### Calculated formation energy, Young's modulus, transverse speed of sound and minimum optical phonon frequency for crystals of three elements

This entry collects formation energy, Young's modulus, transverse speed of sound and minimum optical phonon frequency of 15 crystals of three elements. We calculated everything with PET-OMAD-S, using UPET.

```
crystal   structure  formation energy (eV/atom)  Young's modulus (GPa)  transverse speed of sound (km/s)  min. optical phonon at Γ (cm⁻¹)
Mg4PCl5       P-62m                      -1.482                     31                             2.319                             63.7
LuRu2Si2     I4/mmm                      -0.851                    172                             2.679                             79.0
Zr2VC3        P-3m1                      -0.741                    415                             5.074                            168.6
BaNaAs        P-6m2                      -0.718                     33                             1.713                             21.6
LiAl2Ir     Heusler                      -0.701                    145                             2.651                            204.1
V2AlC          R-3m                      -0.533                    193                             3.867                            177.5
TaWB2          R-3m                      -0.432                    366                             3.202                            114.5
TiNbAl6        C2/m                      -0.413                    205                             4.652                            162.4
CdHgS2         P3m1                      -0.409                     41                             1.541                             28.9
La3C2I        P-3m1                      -0.409                     52                             1.701                            -85.5
TiTa4Ru5     P4/mmm                      -0.398                    204                             2.318                             45.7
Ga2AsP         P3m1                      -0.344                    101                             2.902                             60.2
BaBC7          Amm2                      -0.173                    204                             4.989                            120.9
GaIn2Sb3       Imm2                      -0.085                     57                             1.972                             43.7
SiPb2C           Cm                       0.634                     41                             1.298                             20.6
```

The transverse speed of sound runs from 1.298 km/s for SiPb2C up to 5.074 km/s for Zr2VC3. In most cases the crystal with the higher transverse speed of sound also has the higher minimum optical phonon frequency. Compare BaBC7 with LiAl2Ir: transverse speed of sound is 4.989 km/s and 2.651 km/s, minimum optical phonon frequency is 120.9 cm⁻¹ and 204.1 cm⁻¹. So BaBC7 has the higher transverse speed of sound but the lower minimum optical phonon frequency. The transverse speed of sound of LuRu2Si2 (2.679 km/s) is almost that of LiAl2Ir (2.651 km/s), while the minimum optical phonon frequency is 79.0 cm⁻¹ for LuRu2Si2 and 204.1 cm⁻¹ for LiAl2Ir.

The table gives the phonon frequencies. Keep in mind that a negative number here is an imaginary frequency, which means the structure is unstable in this form.